# Germanium-doped crystals: distance to the site's neighbours and maximum gap near the Fermi level

Below are PBEsol results for 12 germanium-doped crystals. The calculations were run in the unnamed code and give the distance to the site's neighbours and maximum gap near the Fermi level of each crystal.

```
crystal    crystal structure                      defect  mean distance to neighbours (Å)  max. gap near the Fermi level (eV)
AlAgO2                Pna2_1  Ge-doped, cell of 32 atoms                           1.7688                                 0.6
Bi2O3                   P31c  Ge-doped, cell of 40 atoms                           1.8210                                 0.4
AlBiO3                   R3c  Ge-doped, cell of 40 atoms                           1.9056                                 2.6
SrTiO3      cubic perovskite  Ge-doped, cell of 40 atoms                           1.9109                                 1.9
Ga3InN4               P6_3mc  Ge-doped, cell of 32 atoms                           1.9148                                 0.9
SnO2                    Pa-3  Ge-doped, cell of 48 atoms                           1.9536                                 0.8
ZnSnO3                   R-3  Ge-doped, cell of 40 atoms                           2.2279                                 0.8
SnS2                   Fd-3m  Ge-doped, cell of 48 atoms                           2.4339                                 0.9
Al5SbAs3P                R3m  Ge-doped, cell of 40 atoms                           2.4413                                 0.5
Al4As3P                 Amm2  Ge-doped, cell of 64 atoms                           2.4417                                 1.1
GaAlAs2                  R3m  Ge-doped, cell of 28 atoms                           2.5024                                 0.7
La3Au3Bi4              I-43d  Ge-doped, cell of 40 atoms                           2.6550                                 0.4
```

The data give no sign of a systematic connection between distance to the site's neighbours and maximum gap near the Fermi level. Compare Ge-doped SrTiO3 and Ge-doped Ga3InN4. Their distances to the site's neighbours are 1.9109 Å and 1.9148 Å, nearly equal. Their maximum gaps near the Fermi level are 1.9 eV and 0.9 eV, clearly different.